### Table of lattice parameter b and mean nearest-neighbour distance for crystals of space group I2_12_12_1

UPET 0.3.1 calculations at the PET-MAD-S 1.6+D3(BJ) level gave the lattice parameter b and mean nearest-neighbour distance of the 11 crystals of space group I2_12_12_1 listed here. No calculation enters the mean atomic mass, which follows from the formula.

<table>
<tr><th>crystal</th><th>mean atomic mass (u)</th><th>b (Å)</th><th>mean nearest-neighbour distance (Å)</th></tr>
<tr><td>TiSeS</td><td>53.0</td><td>5.550</td><td>2.31</td></tr>
<tr><td>ZnSiAsP</td><td>49.8</td><td>5.479</td><td>2.31</td></tr>
<tr><td>Al4AsP3</td><td>34.5</td><td>5.498</td><td>2.37</td></tr>
<tr><td>AlGaAsP</td><td>50.7</td><td>5.542</td><td>2.39</td></tr>
<tr><td>ZnSnAsP</td><td>72.5</td><td>5.731</td><td>2.43</td></tr>
<tr><td>Ga3CuAsPTe2</td><td>79.2</td><td>5.719</td><td>2.45</td></tr>
<tr><td>InAgSeS</td><td>83.4</td><td>6.141</td><td>2.52</td></tr>
<tr><td>AlAgTeSe</td><td>85.4</td><td>6.270</td><td>2.52</td></tr>
<tr><td>In4AsP3</td><td>78.4</td><td>5.920</td><td>2.56</td></tr>
<tr><td>InAgTeS</td><td>95.6</td><td>6.303</td><td>2.58</td></tr>
<tr><td>InAgTeSe</td><td>107.3</td><td>6.382</td><td>2.67</td></tr>
</table>

The lattice parameter b is largest for InAgTeSe (6.382 Å) and smallest for ZnSiAsP (5.479 Å). Crystals with a higher mean atomic mass mostly have a larger lattice parameter b. Compare ZnSiAsP and Al4AsP3: the mean atomic mass is 49.8 u against 34.5 u, the lattice parameter b 5.479 Å against 5.498 Å, so ZnSiAsP combines a higher mean atomic mass with a lattice parameter b that is smaller.